Crystals of space group R3m compared by mean nearest-neighbour distance and density

Below are calculated values of mean nearest-neighbour distance and density for 17 crystals of space group R3m. The calculations used PET-MAD-S 1.6 in UPET 0.3.1. Unlike the other columns, the mean atomic mass follows directly from the formula.

```
crystal         mean atomic mass (u)  mean nearest-neighbour distance (Å)  density (g/cm³)
MgScGaO4                          29                                 1.97              4.3
Si4Ge3SnC8                        34                                 1.92              4.9
Ge2C3                             36                                 1.80              5.4
Al2GaInN4                         37                                 1.93              5.1
MoSiC2                            37                                 1.92              5.3
CoPdSO                            53                                 2.03              7.0
NbCu3Se3S                         69                                 2.37              5.2
BaAsH                             71                                 1.99              4.5
Zn2PI                             72                                 2.40              4.7
Al2BiP                            73                                 2.48              4.7
KNbSe3                            74                                 2.64              4.4
Hf2Si3Ge4C                        74                                 2.29              6.9
Ga3InSb2P2                        79                                 2.51              5.0
Zn5Cd2Te7                        103                                 2.67              5.6
Cs3RbLi2In2I12                   113                                 3.16              4.5
SnTe                             123                                 3.13              6.3
SbTe3                            126                                 3.12              6.6
```

The mean atomic mass and the mean nearest-neighbour distance tend to rise together. Some crystals do not follow this. MoSiC2 and MgScGaO4 do not fit the tendency. The mean atomic mass is 37 u for MoSiC2 and 29 u for MgScGaO4. The mean nearest-neighbour distance is 1.92 Å for MoSiC2 and 1.97 Å for MgScGaO4, so the mean nearest-neighbour distance of MoSiC2 is smaller.

Hf2Si3Ge4C and Zn2PI form a further exception. Hf2Si3Ge4C has the higher mean atomic mass, 74 u against 72 u, yet its mean nearest-neighbour distance is smaller, 2.29 Å against 2.40 Å. The mean nearest-neighbour distance is largest for Cs3RbLi2In2I12, with 3.16 Å. It is smallest for Ge2C3, with 1.80 Å.